## Calculated distance to the site's neighbours and change in volume per atom of point defects in crystals that contain tin

The table below lists the distance to the site's neighbours and change in volume per atom of 11 point defects in crystals that contain tin, all calculated with MACE-MPA-0 in MACE.

| crystal | crystal structure | defect | mean distance to neighbours (Å) | change in volume (%) |
|---|---|---|---|---|
| Sn | P6_3/mmc | 12.5% P | 2.6926 | −4.96 |
| ZnNiSn2 | P-3m1 | 25% Ag, −2% biaxial strain in the (0001) plane | 2.8103 | 1.49 |
| SiGeSn2O8 | Cmmm | Sb-doped, cell of 24 atoms | 2.0310 | 0.87 |
| GeSn | I-4m2 | 25% As, +1.5% biaxial strain in the (001) plane | 2.7064 | 0.42 |
| Si6SnC | R3m | Sb-doped, cell of 32 atoms | 2.6792 | 6.32 |
| SiGeSn | Cm | Sb-doped, cell of 24 atoms | 2.6963 | 0.25 |
| AuSn2 | Pbca | Sb-doped, cell of 24 atoms | 2.8696 | 0.15 |
| TiSnO4 | F-43m | Ga-doped, cell of 24 atoms | 1.8161 | 0.39 |
| Ba2TiSnO6 | P4mm | 8.33% F | 2.2725 | 2.88 |
| AuSnBi | P3m1 | Al-doped, cell of 27 atoms | 2.6275 | −1.41 |
| Cu3Sn | P6_3/mmc | Fe-doped, cell of 24 atoms | 2.7254 | −0.17 |

Knowing the change in volume per atom of a crystal here tells us little about its distance to the site's neighbours.